Band gaps of crystals that contain barium, calculated values

Here are the calculated band gaps for 6 crystals that contain barium, obtained with r2SCAN in GPAW. The mean atomic mass column comes from the formula, not from the calculations.

| crystal | mean atomic mass (u) | band gap (eV) |
|---|---|---|
| BaTiO3 (P6_3/mmc) | 46.64 | 2.09 |
| BaCaSn2O6 (P4/mmm) | 51.08 | 2.05 |
| BaSrCl2F2 (Imma) | 55.64 | 6.21 |
| Ba2YTaO6 (P4/mmm) | 64.05 | 1.03 |
| Ba2LaRuO6 (R-3) | 61.06 | 1.01 |
| BaRh2 (cubic Laves) | 114.38 | 0.00 |

As a tendency, a higher mean atomic mass goes with a smaller band gap. Not every pair follows the tendency. BaSrCl2F2 has a higher mean atomic mass than BaTiO3 (55.64 u against 46.64 u), yet its band gap of 6.21 eV is larger than the 2.09 eV of BaTiO3. BaSrCl2F2 has the largest band gap in the table (6.21 eV). The smallest band gap belongs to BaRh2 (0.00 eV).